# Poisson's ratio, elastic constant C44, Young's modulus and density of states near the Fermi level for a set of crystals that contain tantalum

Please find below the Poisson's ratio, elastic constant C44, Young's modulus and density of states near the Fermi level of 17 crystals that contain tantalum, which I calculated with PBEsol in the unnamed plane-wave code.

| crystal | structure | Poisson's ratio | C44 (GPa) | Young's modulus (GPa) | DOS within 0.2 eV of the Fermi level (states/eV per atom) |
|---|---|---|---|---|---|
| TaNbMoC3 | I4mm | 0.24 | 156.0 | 517.6 | 0.4 |
| TaRuN | P4/nmm | 0.27 | 147.2 | 433.9 | 0.7 |
| Ta6RhIr | Pm-3 | 0.29 | 93.0 | 320.2 | 0.5 |
| TaAlNiIr | P4mm | 0.29 | 143.1 | 291.5 | 0.5 |
| TiTaCo6 | P-6m2 | 0.29 | 114.4 | 321.2 | 1.1 |
| HfTaNb2N4 | P4mm | 0.31 | 90.7 | 368.9 | 0.4 |
| Ta6AlNi | Pm-3 | 0.31 | 66.7 | 231.5 | 1.3 |
| Ti3TaGe2 | I4mm | 0.32 | 73.8 | 170.6 | 0.7 |
| TaAlRhRu | P4mm | 0.32 | 112.5 | 251.5 | 0.6 |
| TiTaSi2 | P-6m2 | 0.33 | 124.1 | 174.7 | 0.4 |
| TiTaSi2 | R-3m | 0.35 | 105.6 | 129.9 | 0.6 |
| TaNbW2 | F-43m | 0.36 | 65.6 | 216.3 | 0.7 |
| ZrTa2SiC4 | P3m1 | 0.36 | 41.5 | 155.8 | 0.6 |
| TaRu | P4/mmm | 0.37 | 69.2 | 213.6 | 1.0 |
| TaNb2W | Heusler | 0.38 | 50.1 | 162.9 | 1.0 |
| BaTaS3 | P6_3/mmc | 0.38 | 2.4 | 40.8 | 0.3 |
| TaNbGe | I4/mmm | 0.39 | 38.8 | 126.8 | 0.6 |

There is a general tendency for the Poisson's ratio to be lower where the Young's modulus is higher. An exception can be seen in TaNbW2, whose Young's modulus (216.3 GPa) is higher than that of Ti3TaGe2 (170.6 GPa), while its Poisson's ratio (0.36) is higher than that of Ti3TaGe2 (0.32). Comparing TaRu with TiTaSi2 (R-3m) gives a further counterexample: the Young's modulus is 213.6 GPa for TaRu and 129.9 GPa for TiTaSi2 (R-3m), whereas the Poisson's ratio is 0.37 for TaRu and 0.35 for TiTaSi2 (R-3m), so the Poisson's ratio of TaRu is higher despite its higher Young's modulus. The highest Young's modulus belongs to TaNbMoC3 (517.6 GPa), and the lowest Young's modulus to BaTaS3 (40.8 GPa). Averaged over the 3 crystals that contain silicon, the Young's modulus is 153.5 GPa. For the remaining crystals it is 261.9 GPa.